Computed Poisson's ratio, transverse speed of sound and band gap in a set of crystals of four elements

Listed here are 12 crystals of four elements together with their Poisson's ratio, transverse speed of sound and band gap. The values were computed with r2SCAN in the unnamed code.

| crystal | structure | Poisson's ratio | transverse speed of sound (km/s) | band gap (eV) |
|---|---|---|---|---|
| V2Mo2Si7Ge | Cm | 0.1803 | 5.2 | 0.0 |
| LiCoIrSi | P3m1 | 0.2512 | 3.5 | 0.0 |
| TaNbV2C4 | P4/mmm | 0.2199 | 5.0 | 0.0 |
| Al2In2Sb3As | Amm2 | 0.2704 | 2.4 | 0.2 |
| Sn4TeSe2S5 | Cm | 0.2457 | 2.3 | 0.3 |
| Zr4Ni3PdSn4 | P-43m | 0.2593 | 3.1 | 0.4 |
| V2Fe2BiSb | P-4m2 | 0.3624 | 2.3 | 0.6 |
| GaInAg2S4 | I-4 | 0.3751 | 1.9 | 1.2 |
| Ca2LiReO6 | Fm-3m | 0.2686 | 3.4 | 2.0 |
| La2MnZnO6 | R-3 | 0.3321 | 3.1 | 2.4 |
| K2NaSbS4 | I-42m | 0.3355 | 1.7 | 2.7 |
| BaSrHf2O6 | Cmmm | 0.2399 | 3.6 | 4.2 |

- The data indicate that a lower Poisson's ratio is usually found alongside a higher transverse speed of sound.
- An exception is found in Ca2LiReO6 and Sn4TeSe2S5: the transverse speed of sound of Ca2LiReO6 is higher (3.4 km/s against 2.3 km/s), but its Poisson's ratio of 0.2686 is higher than the 0.2457 of Sn4TeSe2S5.
- The Poisson's ratio ranges from 0.1803 for V2Mo2Si7Ge to 0.3751 for GaInAg2S4.

Calculations of this kind do not show whether all of these crystals can be made, and some of them exist only on paper.